Computed Debye temperature, elastic constant C12, volume per atom and elastic constant C44 for a set of crystals that contain lead

Here you find 8 crystals that contain lead with their Debye temperature, elastic constant C12, volume per atom and elastic constant C44, each calculated with optB88-vdW in SIESTA.

| crystal | elastic Debye temperature (K) | C12 (GPa) | volume per atom (Å³) | C44 (GPa) |
|---|---|---|---|---|
| KPbCl3 (cubic perovskite) | 166.6 | 6.9 | 36.48 | 3.09 |
| IrPb (P6/mmm) | 202.0 | 100.1 | 22.51 | 31.01 |
| Pb4Se3S (Pm-3m) | 205.3 | 13.2 | 29.82 | 17.21 |
| CdPbP2 (I-42d) | 221.0 | 41.0 | 28.36 | 31.25 |
| SrPbF4 (R-3m) | 265.8 | 59.7 | 16.76 | 24.91 |
| Ba2TiPbO6 (Fm-3m) | 462.9 | 73.9 | 14.69 | 82.40 |
| NbAlPb2O6 (Fm-3m) | 469.6 | 125.8 | 12.41 | 108.03 |
| Mg4SiPbO8 (F-43m) | 549.7 | 100.4 | 11.20 | 81.04 |

Of all entries, KPbCl3 shows the largest volume per atom (36.48 Å³) and Mg4SiPbO8 the smallest (11.20 Å³). In general, a higher Debye temperature goes with a smaller volume per atom in this table. Pb4Se3S and IrPb go against the tendency. The Debye temperature of Pb4Se3S is higher (205.3 K, compared with 202.0 K), and still its volume per atom is larger: 29.82 Å³ compared with 22.51 Å³.